Crystals of space group Fm-3m that contain antimony: band gap and lattice parameter a

Here we list 8 crystals of space group Fm-3m that contain antimony together with their band gap and lattice parameter a. The values are results of r2SCAN calculations that we run in the unnamed plane-wave code.

```
crystal,band gap (eV),a (Å)
Pt7Sb,0.00,7.985
Rb2SbCl6,0.00,10.210
La2RuSbO6,0.00,8.104
Ca6BiSbN2,0.74,9.732
Cs2AgSbCl6,1.64,10.711
K2LiSbI6,1.96,11.889
Rb2LiSbI6,1.97,11.932
Cs2LiSbI6,1.99,12.010
```

Each step down the group in K2LiSbI6 1.96 eV, Rb2LiSbI6 1.97 eV, Cs2LiSbI6 1.99 eV brings a rise in the band gap. Most crystals that have a larger lattice parameter a also show a larger band gap. Compare Rb2SbCl6 with Ca6BiSbN2: Rb2SbCl6 has the larger lattice parameter a, 10.210 Å against 9.732 Å, while its band gap of 0.00 eV is smaller than the 0.74 eV of Ca6BiSbN2. A mean band gap of 1.97 eV holds for the 3 crystals that contain iodine, against 0.48 eV for the remaining ones.